Calculated values of band gaps for crystals of space group Cmc2_1

We calculated the band gaps of 11 crystals of space group Cmc2_1 with WC as implemented in SIESTA, and the values are collected in the table. All crystal structures had been relaxed with PBEsol before these calculations. The values of mean atomic mass were taken from the formulas and were not part of the computed results.

```
crystal   mean atomic mass (u)  band gap (eV)
Si2N2O                   20.04          5.094
La2Ti2O7                 44.14          2.764
Ti2N2O                   27.95          2.083
MgZn2O3                  33.84          1.716
MnSe                     66.95          1.547
MnTe                     91.27          1.361
Ga2InN3                  49.38          1.094
MgZnCdO3                 41.68          0.929
BaCa2As2                 73.47          0.689
MgCdHgO3                 64.22          0.000
PdBi                    157.70          0.000
```

On the whole, the mean atomic mass and the band gap moved in opposite directions: crystals whose mean atomic mass was higher mostly had a smaller band gap. The trend was broken by MnSe and MgZnCdO3: although the mean atomic mass was higher for MnSe (66.95 u) than for MgZnCdO3 (41.68 u), the band gap of MnSe was larger, at 1.547 eV against 0.929 eV. MnTe and MgCdHgO3 were also an exception: MnTe had the higher mean atomic mass (91.27 u against 64.22 u), yet its band gap was larger than that of MgCdHgO3 (1.361 eV against 0.000 eV). A mean band gap of 2.757 eV was found for the 3 crystals that contain nitrogen, against 1.126 eV for the others.